### Calculated elastic constant C12, Debye temperature and density for crystals of space group Fm-3m

Below are elastic constant C12, Debye temperature and density of 8 crystals of space group Fm-3m. All values were calculated with PET-OMAD-S in UPET 0.3.1.

```
crystal     C12 (GPa)  elastic Debye temperature (K)  density (g/cm³)
Na6CdBr8            8                         185.12             3.55
Cs2AgAsBr6         18                         152.03             4.86
Rb2NaInF6          21                         295.95             4.26
Sr2FeH6            24                         415.73             3.99
Cs2NaInF6          25                         259.15             4.91
NaTl2RhF6          28                         215.19             7.06
RbW2O6             75                         583.13             7.78
Rb2NbSbO6          79                         597.26             6.12
```

The highest density belongs to RbW2O6 (7.78 g/cm³), the lowest density to Na6CdBr8 (3.55 g/cm³). On the whole, density follows elastic constant C12: the higher the elastic constant C12, the higher the density, with exceptions. Sr2FeH6 and Cs2AgAsBr6 go against this: Sr2FeH6 has the higher elastic constant C12 (24 GPa against 18 GPa) but the lower density (3.99 g/cm³ against 4.86 g/cm³).